The table lists the mean nearest-neighbour distance and band gap of 13 crystals of space group Cmcm that contain oxygen, calculated with PBEsol in VASP.

```
crystal   mean nearest-neighbour distance (Å)  band gap (eV)
KH2ClO                                   1.57          5.171
BaSbClO2                                 2.42          2.893
Sr3Sn2O7                                 2.15          2.397
SrSnO3                                   2.17          2.357
BaCaSO                                   2.50          2.021
CaAgPO4                                  1.77          1.891
SrAgPO4                                  1.79          1.885
MgAgPO4                                  1.72          1.769
Cs2PbO3                                  2.38          1.578
AgNbO3                                   2.08          0.861
TlCuO                                    2.16          0.233
WMoO5                                    1.87          0.000
WO2                                      2.10          0.000
```

We find no clear link between the mean nearest-neighbour distance and the band gap in this set.